Exercise: Young's modulus and density for a set of crystals of three elements

The Young's modulus and density of 10 crystals of three elements appear in the table that follows. They come from calculations with PET-OMAD-S, carried out in UPET 0.3.1.

| crystal | structure | Young's modulus (GPa) | density (g/cm³) |
|---|---|---|---|
| LiCuCl2 | Pmn2_1 | 21.60 | 3.06 |
| Al2InAs3 | I-4m2 | 78.34 | 4.44 |
| Zn6TeS5 | P31m | 81.52 | 4.59 |
| ZrZnH6 | R-3m | 86.65 | 5.09 |
| SrAgP | P6_3/mmc | 96.52 | 5.57 |
| GaInN2 | I-42d | 187.00 | 6.63 |
| TiInCu2 | Heusler | 117.39 | 8.22 |
| CaRu4Sn6 | I-42m | 160.83 | 8.40 |
| HfNbN2 | P-6m2 | 352.56 | 11.42 |
| TiPt2Si | Pmc2_1 | 168.60 | 12.98 |

Crystals with a higher density tend, on the whole, to have a higher Young's modulus as well. Compare CaRu4Sn6 with GaInN2. The density of CaRu4Sn6 is higher (8.40 g/cm³ against 6.63 g/cm³), while its Young's modulus is lower (160.83 GPa against 187.00 GPa).